For 8 films with (100) faces, the table gives the density of states near the Fermi level and mean nearest-neighbour distance as calculated with PBE in Quantum ESPRESSO.

| crystal | crystal structure | film | DOS within 0.2 eV of the Fermi level (states/eV per atom) | mean nearest-neighbour distance (Å) |
|---|---|---|---|---|
| TiCu(100) | Pnma | 5.2 Å | 1.60 | 2.5728 |
| Ta2NbMo3(100) | – | 10 Å, Nb at the surface | 1.33 | 2.6973 |
| Rh3Ge2Sb(100) | – | 9 Å, Sb at the surface | 0.74 | 2.5194 |
| Ti2SiGe(100) | C2/m | 6.6 Å | 0.68 | 2.6343 |
| HfWMoSi2Ge(100) | – | 8 Å, Hf at the surface | 0.68 | 2.6501 |
| ZrHf3N4(100) | Imm2 | 7.9 Å | 0.57 | 2.1676 |
| ScNbB2(100) | Pmn2_1 | 4.7 Å | 0.53 | 2.0511 |
| Ti3NbN4(100) | I4/mmm | 8.6 Å | 0.53 | 2.0819 |

The density of states near the Fermi level and the mean nearest-neighbour distance mostly rise together: crystals with a higher density of states near the Fermi level usually show a larger mean nearest-neighbour distance. TiCu(100) and HfWMoSi2Ge(100) go against this tendency: TiCu(100) has the higher density of states near the Fermi level of the two (1.60 states/eV per atom against 0.68 states/eV per atom), yet its mean nearest-neighbour distance, 2.5728 Å, is smaller than that of HfWMoSi2Ge(100), 2.6501 Å. The largest mean nearest-neighbour distance in the table belongs to Ta2NbMo3(100), the smallest mean nearest-neighbour distance to ScNbB2(100).